### Electron affinity, band gap and ionisation energy of films that contain magnesium

Listed here are the electron affinity, band gap and ionisation energy of 14 films that contain magnesium. All values were obtained from PBE calculations run in SIESTA. The crystal structures had been relaxed beforehand with PBEsol, a different method from the one used here.

| crystal | crystal structure | film | electron affinity (eV) | band gap (eV) | ionisation energy (eV) |
|---|---|---|---|---|---|
| MgTiAu2Ge2(11-20) | R3m | 4.3 Å | 4.160 | 0.245 | 4.405 |
| Mg3ZnO4(110) | P4/mmm | 10.6 Å | 1.899 | 2.713 | 4.612 |
| Mg6SiGe2(001) | Immm | 13.5 Å | 3.116 | 0.498 | 3.615 |
| MgZnHF3(110) | Cmcm | 4.5 Å | 1.583 | 6.310 | 7.893 |
| CaMgO2(10-10) | R-3m | 3.7 Å | 1.169 | 2.809 | 3.978 |
| MgO(110) | rock salt | 11.9 Å | 2.166 | 2.182 | 4.348 |
| Mg2As2O7(110) | C2/m | 15.3 Å | 4.003 | 3.354 | 7.357 |
| MgCd3Te2S2(11-20) | R3m | 4.3 Å | 3.233 | 2.535 | 5.768 |
| MgZnTe2(11-20) | R3m | 8.8 Å | 3.054 | 2.413 | 5.466 |
| Mg2ZnCdO4(110) | P4mm | 6.6 Å | 3.240 | 1.440 | 4.679 |
| MgZn4O5(100) | I-4 | 7.2 Å | 4.381 | 1.377 | 5.758 |
| CaMg2Sb2(0001) | P-3m1 | 7.5 Å | 2.211 | 1.530 | 3.740 |
| Mg2SiSnN4(100) | I-4 | 11.8 Å | 4.766 | 0.215 | 4.981 |
| MgGaInO4(11-20) | R3m | 6.7 Å | 4.085 | 1.858 | 5.943 |

The largest band gap in the table is found for MgZnHF3(110) (6.310 eV), and the smallest band gap for Mg2SiSnN4(100) (0.215 eV). A larger band gap mostly goes together with a smaller electron affinity in this table. A counterexample is given by Mg2As2O7(110) and MgO(110). Although Mg2As2O7(110) has the larger band gap (3.354 eV against 2.182 eV), a larger electron affinity is obtained for it (4.003 eV against 2.166 eV).